Table of formation energy, density and volume per atom for crystals that contain indium

Calculated formation energy, density and volume per atom are given here for 13 crystals that contain indium. The method is PBEsol, and the program is VASP. No calculation enters the mean atomic mass. It is fixed by the composition.

```json
[
  {"crystal": "InNiAu", "structure": "P3m1", "formation energy (eV/atom)": -0.08, "density (g/cm³)": 12.95, "volume per atom (Å³)": 15.836, "mean atomic mass (u)": 123.5},
  {"crystal": "In7Pt3", "structure": "Im-3m", "formation energy (eV/atom)": -0.44, "density (g/cm³)": 10.93, "volume per atom (Å³)": 21.095, "mean atomic mass (u)": 138.9},
  {"crystal": "InPd", "structure": "R-3m", "formation energy (eV/atom)": -0.39, "density (g/cm³)": 10.35, "volume per atom (Å³)": 17.739, "mean atomic mass (u)": 110.6},
  {"crystal": "In2NiO4", "structure": "spinel", "formation energy (eV/atom)": -1.24, "density (g/cm³)": 6.64, "volume per atom (Å³)": 12.587, "mean atomic mass (u)": 50.3},
  {"crystal": "LuAl2InAs4", "structure": "P4/mmm", "formation energy (eV/atom)": -0.40, "density (g/cm³)": 6.49, "volume per atom (Å³)": 20.575, "mean atomic mass (u)": 80.4},
  {"crystal": "ZnIn2GeO6", "structure": "P-6m2", "formation energy (eV/atom)": -1.52, "density (g/cm³)": 6.43, "volume per atom (Å³)": 11.979, "mean atomic mass (u)": 46.4},
  {"crystal": "Y2AlGa3In2O12", "structure": "R3", "formation energy (eV/atom)": -2.37, "density (g/cm³)": 6.10, "volume per atom (Å³)": 11.375, "mean atomic mass (u)": 41.8},
  {"crystal": "NbInO4", "structure": "Cmmm", "formation energy (eV/atom)": -2.30, "density (g/cm³)": 6.10, "volume per atom (Å³)": 12.331, "mean atomic mass (u)": 45.3},
  {"crystal": "V2InCuO6", "structure": "P4/mmm", "formation energy (eV/atom)": -1.65, "density (g/cm³)": 5.96, "volume per atom (Å³)": 10.492, "mean atomic mass (u)": 37.6},
  {"crystal": "In2CdSnSb4", "structure": "Cm", "formation energy (eV/atom)": -0.03, "density (g/cm³)": 5.70, "volume per atom (Å³)": 34.507, "mean atomic mass (u)": 118.5},
  {"crystal": "AlGaIn2Sb2As2", "structure": "Pm", "formation energy (eV/atom)": -0.17, "density (g/cm³)": 5.23, "volume per atom (Å³)": 28.575, "mean atomic mass (u)": 90.0},
  {"crystal": "AlGaInSb3", "structure": "Cm", "formation energy (eV/atom)": -0.09, "density (g/cm³)": 5.20, "volume per atom (Å³)": 30.716, "mean atomic mass (u)": 96.1},
  {"crystal": "In2CuAgS4", "structure": "Ama2", "formation energy (eV/atom)": -0.42, "density (g/cm³)": 4.92, "volume per atom (Å³)": 22.341, "mean atomic mass (u)": 66.2}
]
```

The formation energy is highest for In2CdSnSb4 (−0.03 eV/atom). It is lowest for Y2AlGa3In2O12 (−2.37 eV/atom). Crystals with a higher formation energy mostly have a larger volume per atom as well. The rule has exceptions. One exception is InNiAu. Its formation energy of −0.08 eV/atom exceeds the −0.42 eV/atom of In2CuAgS4. Its volume per atom, 15.836 Å³, is nevertheless smaller than the 22.341 Å³ of In2CuAgS4.